Every value in the table below is a calculated one: SIESTA 5.4.2 was used with LDA to obtain the band gap, ionisation energy and electron affinity of 10 films that contain oxygen. Before these calculations, the structures had been relaxed with another method, PBE.

| crystal | crystal structure | film | band gap (eV) | ionisation energy (eV) | electron affinity (eV) |
|---|---|---|---|---|---|
| YTaO4(010) | P2/c | 5.5 Å | 4.6 | 7.84 | 3.3 |
| AlGaO3(10-11) | R-3 | 8.1 Å | 2.5 | 7.50 | 5.0 |
| GeO2(001) | rutile | 7.3 Å | 0.2 | 7.22 | 7.0 |
| SnO2(100) | P4_2/nmc | 7.2 Å | 0.3 | 7.05 | 6.8 |
| In2O3(100) | C2/m | 19.3 Å | 0.7 | 6.75 | 6.1 |
| ZrHfO4(110) | I4_1/a | 3.6 Å | 3.6 | 6.50 | 2.9 |
| CaSnO3(001) | Pnma | 11.2 Å | 1.2 | 6.16 | 4.9 |
| Mg3ZnO4(100) | I4/mmm | 8.5 Å | 2.5 | 5.09 | 2.6 |
| Y2O3(0001) | R-3c | 5.1 Å | 2.6 | 3.55 | 0.9 |
| Ba2MnO3(001) | C2/c | 19.0 Å | 0.6 | 1.94 | 1.4 |

The ionisation energy is highest for YTaO4(010) (7.84 eV) and lowest for Ba2MnO3(001) (1.94 eV). Crystals with a larger electron affinity tend to have a higher ionisation energy as well, although the trend is not strict. One exception is worth pointing out: SnO2(100) has a larger electron affinity than YTaO4(010) (6.8 eV against 3.3 eV), but its ionisation energy is lower, 7.05 eV compared with 7.84 eV.